For 10 crystals of space group Immm, the density and bulk modulus were calculated with MACE-MPA-0 in MACE. The results are given in the following table.

```
crystal,density (g/cm³),bulk modulus (GPa)
KNi2Sb2P2,4.77,44.4
Ca2MgSe3,3.81,51.2
Sr2CuS2O,4.27,61.4
Mg4CoO5,4.00,148.2
Ni2Pd,9.88,181.7
SiGeSn6O16,6.39,186.7
Co2Ni2Cu,8.91,187.8
Ti2TaNbO8,5.99,195.7
Co2Rh,9.93,207.9
CrReO4,7.73,208.0
```

At 208.0 GPa, the bulk modulus of CrReO4 is the highest in this set. That of KNi2Sb2P2, at 44.4 GPa, is the lowest. In general, crystals with a higher bulk modulus also have a higher density, although the relation is not strict.

One exception is Ti2TaNbO8, compared with Ni2Pd. Although the bulk modulus of Ti2TaNbO8 is higher (195.7 GPa against 181.7 GPa), its density (5.99 g/cm³) is lower than that of Ni2Pd (9.88 g/cm³). A further exception concerns Mg4CoO5 and KNi2Sb2P2: Mg4CoO5 has the higher bulk modulus (148.2 GPa against 44.4 GPa), yet its density (4.00 g/cm³) is lower than that of KNi2Sb2P2 (4.77 g/cm³). For SiGeSn6O16 and Co2Ni2Cu, the bulk modulus differs only slightly (186.7 GPa against 187.8 GPa), whereas the density differs markedly (6.39 g/cm³ against 8.91 g/cm³).